Listed below are the band gap, transverse speed of sound and Young's modulus of 9 crystals of space group Fm-3m that contain lead, each of them calculated at the PBEsol level with GPAW.

| crystal | band gap (eV) | transverse speed of sound (km/s) | Young's modulus (GPa) |
|---|---|---|---|
| SrTi2PbO6 | 1.9 | 4.0 | 270 |
| NbAlPb2O6 | 2.5 | 3.3 | 245 |
| Sr2SnPbO6 | 0.0 | 3.2 | 181 |
| Pd6SnPb | 0.0 | 2.2 | 162 |
| Cs2CdPbF6 | 3.5 | 1.8 | 52 |
| Cs2CdPbH6 | 0.0 | 1.9 | 50 |
| Cs2CdPbCl6 | 2.3 | 1.6 | 30 |
| Cs2CdPbBr6 | 1.6 | 1.4 | 26 |
| Cs2CdPbI6 | 1.0 | 1.2 | 21 |

A steady decline in the band gap is found along Cs2CdPbF6 3.5 eV, Cs2CdPbCl6 2.3 eV, Cs2CdPbBr6 1.6 eV, Cs2CdPbI6 1.0 eV, where one element is exchanged for the next one down its group. The Young's modulus offers little guidance as to the band gap here, since the two show no clear connection across the table.